The following table summarizes the mean nearest-neighbour distance and lattice parameter c of 7 crystals of space group Aem2, as calculated with VASP at the r2SCAN+rVV10 level.

| crystal | mean nearest-neighbour distance (Å) | c (Å) |
|---|---|---|
| GaBSb2 | 2.368 | 6.447 |
| GaBAs2 | 2.048 | 6.322 |
| GaBP2 | 1.954 | 6.047 |
| InBN2 | 1.609 | 4.888 |
| GaBN2 | 1.552 | 4.792 |
| AlBN2 | 1.546 | 4.712 |
| ScBN2 | 1.601 | 4.669 |

The largest lattice parameter c in the table is found for GaBSb2 (6.447 Å), and the smallest for ScBN2 (4.669 Å). A tendency for the mean nearest-neighbour distance to be larger in crystals whose lattice parameter c is larger can be seen in the table. A deviation is observed for GaBN2 compared with ScBN2. Its lattice parameter c is larger (4.792 Å against 4.669 Å), but its mean nearest-neighbour distance (1.552 Å) is smaller than that of ScBN2 (1.601 Å). Averaged over the 4 crystals that contain nitrogen, the lattice parameter c is 4.765 Å. For the rest of the table, the average is 6.272 Å.